What follows is a table of 10 crystals that contain niobium. The maximum zone-centre phonon frequency without LO shift and shear modulus given for each were calculated in UPET with PET-OMAD-S.

| crystal | structure | max. phonon at Γ, no LO shift (cm⁻¹) | shear modulus (GPa) |
|---|---|---|---|
| Sc5Nb | Pmm2 | 228 | 32.05 |
| ZrNb3Mo2N6 | P3m1 | 720 | 185.46 |
| Nb2As3P | Cm | 335 | 72.80 |
| NbAlAgRu | F-43m | 258 | 16.35 |
| NbV5C3 | P31m | 737 | 85.58 |
| NbMo3N4 | C2/m | 642 | 205.30 |
| TaNb3As2N2 | Cm | 508 | 130.92 |
| Hf2TiNbN4 | Pmn2_1 | 663 | 141.85 |
| TiNb2Ru3 | P4/mmm | 290 | 67.62 |
| TaNbAl10 | R-3 | 369 | 81.63 |

Of all the crystals in the table, NbV5C3 has the highest maximum zone-centre phonon frequency without LO shift, 737 cm⁻¹, and Sc5Nb the lowest, 228 cm⁻¹. A higher shear modulus mostly goes together with a higher maximum zone-centre phonon frequency without LO shift in this table, although some crystals depart from this. Exceptions exist, and NbMo3N4 and NbV5C3 provide one. Although NbMo3N4 has the higher shear modulus of the two, 205.30 GPa against 85.58 GPa, its maximum zone-centre phonon frequency without LO shift of 642 cm⁻¹ is lower than that of NbV5C3, 737 cm⁻¹. Averaged over the 4 crystals that contain nitrogen, the maximum zone-centre phonon frequency without LO shift comes to 633 cm⁻¹, compared with 370 cm⁻¹ for the rest. These calculations do not tell us whether every crystal listed can be made. Some of them have so far existed only on paper.